Below are the lattice parameter a and density for 11 crystals of space group Fm-3m that contain vanadium, calculated with SevenNet-0 as implemented in SevenNet. The mean atomic mass given in the table is derived from the formula alone.

```json
[
  {"crystal": "V3W", "a (Å)": 6.0932, "density (g/cm³)": 9.9, "mean atomic mass (u)": 84.17},
  {"crystal": "Zr3V", "a (Å)": 6.9151, "density (g/cm³)": 6.5, "mean atomic mass (u)": 81.15},
  {"crystal": "V3Ru", "a (Å)": 5.9894, "density (g/cm³)": 7.8, "mean atomic mass (u)": 63.47},
  {"crystal": "V3Mo", "a (Å)": 6.0764, "density (g/cm³)": 7.4, "mean atomic mass (u)": 62.19},
  {"crystal": "ZrV3", "a (Å)": 6.3195, "density (g/cm³)": 6.4, "mean atomic mass (u)": 61.01},
  {"crystal": "V3Fe", "a (Å)": 5.8316, "density (g/cm³)": 7.0, "mean atomic mass (u)": 52.17},
  {"crystal": "V3Cr", "a (Å)": 5.9008, "density (g/cm³)": 6.6, "mean atomic mass (u)": 51.21},
  {"crystal": "KVAg2F6", "a (Å)": 8.7289, "density (g/cm³)": 4.2, "mean atomic mass (u)": 41.98},
  {"crystal": "ZrVF6", "a (Å)": 8.2903, "density (g/cm³)": 3.0, "mean atomic mass (u)": 32.02},
  {"crystal": "Li2NbVO6", "a (Å)": 7.7309, "density (g/cm³)": 3.6, "mean atomic mass (u)": 25.37},
  {"crystal": "KNa2VF6", "a (Å)": 8.8365, "density (g/cm³)": 2.4, "mean atomic mass (u)": 25.00}
]
```

KNa2VF6 has the largest lattice parameter a in the table at 8.8365 Å, while V3Fe has the smallest at 5.8316 Å. Crystals with a larger lattice parameter a tend to have a lower density, though the trend is not strict. One pair that goes against the trend is V3W and V3Fe. The lattice parameter a is 6.0932 Å for V3W and 5.8316 Å for V3Fe, while the density is 9.9 g/cm³ and 7.0 g/cm³, so the density of V3W is higher despite its larger lattice parameter a. V3Mo versus V3Cr breaks the pattern too. Although V3Mo is the one with the larger lattice parameter a (6.0764 Å, where V3Cr has 5.9008 Å), its density is higher, with 7.4 g/cm³ for V3Mo compared with 6.6 g/cm³ for V3Cr. Splitting the table, the 3 crystals that contain fluorine come to a mean lattice parameter a of 8.6186 Å, and the others to 6.3571 Å. For V3Cr 5.9008 Å, V3Mo 6.0764 Å, V3W 6.0932 Å the lattice parameter a goes up with each step down the group.